For 15 crystals that contain indium, the transverse speed of sound and shear modulus below were calculated with r2SCAN in VASP 6.6.1. Some of these crystals exist only on paper, and calculations like these do not show which can be made.

```
crystal           structure  transverse speed of sound (km/s)  shear modulus (GPa)
In2CdSe4             spinel                              1.79                18.66
AlGa2In3Sb6            P31m                              2.22                26.38
GaInCu2Se4              I-4                              2.19                27.03
AlIn3O4                Amm2                              2.33                29.30
In2Pt          antifluorite                              1.70                31.49
Al2GaInSb2As2            Pm                              2.59                32.02
In2AsP                P-4m2                              2.50                32.13
In2PN                 P-4m2                              2.64                39.26
AlGaIn2As2P2           Fmm2                              2.92                39.37
InBAsP                  R3m                              3.19                50.17
Al2InNi3              P-3m1                              2.92                62.71
Nb2GaInO8                P2                              3.41                70.34
TaInO4                 P2/c                              3.05                76.27
GaInN2                   Cm                              3.44                77.71
InAlN2                 P3m1                              3.88                81.89
```

InAlN2 has the highest shear modulus in the table, 81.89 GPa. In2CdSe4 has the lowest shear modulus, 18.66 GPa. As a tendency, the transverse speed of sound is higher where the shear modulus is higher. Compare In2Pt and AlGa2In3Sb6: In2Pt has the higher shear modulus (31.49 GPa, 26.38 GPa), but the lower transverse speed of sound (1.70 km/s, 2.22 km/s). With almost equal shear modulus, 31.49 GPa for In2Pt and 32.02 GPa for Al2GaInSb2As2, the two still differ clearly in transverse speed of sound, 1.70 km/s against 2.59 km/s. For the 3 crystals that contain nitrogen, the mean shear modulus is 66.29 GPa. For the rest it is 41.32 GPa.